Table of work function, mean nearest-neighbour distance and density of states near the Fermi level for films with (11-20) faces that contain titanium

The table below lists the work function, mean nearest-neighbour distance and density of states near the Fermi level of 11 films with (11-20) faces that contain titanium, as calculated with PBEsol in VASP.

```
crystal             crystal structure                    film  work function (eV)  mean nearest-neighbour distance (Å)  DOS within 0.2 eV of the Fermi level (states/eV per atom)
Ti3Mo2N5(11-20)                     –  7 Å, Mo at the surface               4.424                                2.039                                                       0.67
Hf2TiCN2(11-20)                  P3m1                   4.7 Å               3.407                                2.129                                                       0.48
TiWN(11-20)                      P3m1                   7.5 Å               3.674                                2.021                                                       0.67
TiAl3Cu(11-20)                   P3m1                   6.2 Å               4.297                                2.538                                                       0.78
Ti(11-20)                         hcp                   4.3 Å               3.444                                2.705                                                       1.86
Zr5Ti2Be3B5(11-20)                  –  8 Å, Ti at the surface               3.633                                2.111                                                       0.72
TiMoC(11-20)                     P3m1                   7.5 Å               3.600                                2.042                                                       0.76
TiN(11-20)                    WC type                   7.2 Å               3.931                                2.016                                                       0.62
TiTaSi2(11-20)                   R-3m                   7.1 Å               4.572                                2.491                                                       0.75
HfTiN2(11-20)                   P-6m2                   7.6 Å               3.890                                2.063                                                       0.61
ZrTiN2(11-20)                   P-6m2                   9.1 Å               3.643                                2.082                                                       0.54
```

TiTaSi2(11-20) shows the largest work function in the table (4.572 eV), while the smallest belongs to Hf2TiCN2(11-20) (3.407 eV). Sorting the crystals by work function gives no recognizable order in the mean nearest-neighbour distance.